How films with (110) faces compare in surface energy and mean nearest-neighbour distance

Calculations with PET-OMat-S in UPET supply the surface energy and mean nearest-neighbour distance of 15 films with (110) faces, which the following table sets side by side.

```
crystal        crystal structure    film  surface energy (J/m²)  mean nearest-neighbour distance (Å)
Sn(110)                      fcc   3.4 Å                  0.370                               3.1701
Al(110)                      fcc   8.5 Å                  0.921                               2.7706
CuSn4(110)                  Ccce  11.4 Å                  0.407                               2.7003
TiO2(110)               I4_1/amd   6.7 Å                  1.214                               1.8607
Fe3Co2Ni(110)             P4/mmm   6.1 Å                  2.120                               2.4066
ZnSe(110)            zinc blende  10.1 Å                  0.308                               2.4425
Fe4Co(110)                  I4/m   8.9 Å                  2.587                               2.4312
TiCo(110)              CsCl type  12.7 Å                  1.710                               2.5064
ZrNbCN(110)               P4/mmm   4.6 Å                  1.214                               2.1974
WMo6(110)                   C2/m  13.0 Å                  2.988                               2.6431
AlCu(110)                 P4/mmm   6.0 Å                  1.192                               2.5603
GaCo(110)              CsCl type  16.3 Å                  1.328                               2.4663
GaAs(110)            zinc blende  16.1 Å                  0.547                               2.4784
AgGaS2(110)                I-42d   8.0 Å                  0.331                               2.3170
FeCo(110)              CsCl type  12.1 Å                  2.309                               2.4267
```

The surface energy ranges from 0.308 J/m² for ZnSe(110) up to 2.988 J/m² for WMo6(110). The surface energies scatter without a clear trend when we order the crystals by mean nearest-neighbour distance. The 3 crystals that contain iron have a mean surface energy of 2.339 J/m², while the others average 1.044 J/m².